The table gives calculated densities for 12 crystals that contain silicon. The calculations were done in VASP at the OFR2 level. Only the mean atomic mass is not a calculated result here. It follows from the formula alone.

| crystal | mean atomic mass (u) | density (g/cm³) |
|---|---|---|
| Nb4Co4Si3Ge (P-43m) | 64 | 7.24 |
| BaMgSi3 (I-4m2) | 49 | 3.72 |
| Cu2HgSiTe4 (I-42m) | 108 | 6.57 |
| HfMoSi (Ima2) | 101 | 10.42 |
| Be2SiGeAs4 (I-4) | 52 | 4.51 |
| CoNiPdSi6 (P3m1) | 44 | 5.31 |
| Mg2Si (antifluorite) | 26 | 2.03 |
| Re3Si (Pm-3n) | 147 | 17.30 |
| CoNiIrSi6 (P3m1) | 53 | 6.52 |
| Ag2HgSiTe4 (I-42m) | 119 | 6.45 |
| Si4GeC3 (P-43m) | 28 | 3.61 |
| SiC (zinc blende) | 20 | 3.19 |

The highest density we found belongs to Re3Si, at 17.30 g/cm³. The lowest belongs to Mg2Si, at 2.03 g/cm³. When we compare the mean atomic mass with the density, we see that a higher mean atomic mass usually comes with a higher density. One case that goes against this is Ag2HgSiTe4 compared with Nb4Co4Si3Ge. With a mean atomic mass of 119 u against 64 u, Ag2HgSiTe4 has the higher mean atomic mass, but its density of 6.45 g/cm³ is lower than the 7.24 g/cm³ of Nb4Co4Si3Ge. Ag2HgSiTe4 is less dense than Nb4Co4Si3Ge because its volume per atom of 30.7 Å³ is larger than the 14.6 Å³ of Nb4Co4Si3Ge. The bigger volume more than cancels out the heavier atoms.